Phosphorus-doped crystals that contain carbon, density of states near the Fermi level, change in volume per atom, distance to the site's neighbours and substitution energy

Data: density of states near the Fermi level, change in volume per atom, distance to the site's neighbours and substitution energy of 8 phosphorus-doped crystals that contain carbon, each value calculated in the unnamed plane-wave code with r2SCAN.

<table>
<tr><th>crystal</th><th>crystal structure</th><th>defect</th><th>DOS within 0.4 eV of the Fermi level (states/eV per atom)</th><th>change in volume (%)</th><th>mean distance to neighbours (Å)</th><th>substitution energy (eV)</th></tr>
<tr><td>Si3Ge2C</td><td>Cm</td><td>P-doped, cell of 36 atoms</td><td>0.101</td><td>3.164</td><td>2.381</td><td>-1.27</td></tr>
<tr><td>NbSi3C4</td><td>P3m1</td><td>P-doped, cell of 32 atoms</td><td>0.259</td><td>2.460</td><td>2.330</td><td>0.81</td></tr>
<tr><td>Ti8C5</td><td>R-3m</td><td>P-doped, cell of 26 atoms</td><td>0.466</td><td>4.311</td><td>2.325</td><td>0.35</td></tr>
<tr><td>Nb2C</td><td>CdI2 type</td><td>P-doped, −1% biaxial strain in the (0001) plane, cell of 27 atoms</td><td>0.404</td><td>1.171</td><td>2.312</td><td>1.73</td></tr>
<tr><td>Mn3SnC</td><td>Pm-3m</td><td>P-doped, cell of 40 atoms</td><td>0.564</td><td>4.121</td><td>2.262</td><td>0.07</td></tr>
<tr><td>Si5C</td><td>C2/m</td><td>P-doped, cell of 36 atoms</td><td>0.088</td><td>2.925</td><td>1.944</td><td>-1.22</td></tr>
<tr><td>YC2</td><td>I4/mmm</td><td>P-doped, cell of 24 atoms</td><td>0.244</td><td>3.126</td><td>1.699</td><td>0.70</td></tr>
<tr><td>ThB2C</td><td>R-3m</td><td>P-doped, cell of 24 atoms</td><td>0.308</td><td>2.712</td><td>1.689</td><td>0.94</td></tr>
</table>

The change in volume per atom ranges from 1.171 % for P-doped Nb2C to 4.311 % for P-doped Ti8C5. The change in volume per atom tends to fall as the substitution energy rises. P-doped Ti8C5 and P-doped Si3Ge2C run against this tendency. P-doped Ti8C5 has the higher substitution energy, 0.35 eV against -1.27 eV, but its change in volume per atom, 4.311 %, is larger than the 3.164 % of P-doped Si3Ge2C.

The defects are neutral, and their energies refer to atoms exchanged with the pure elements.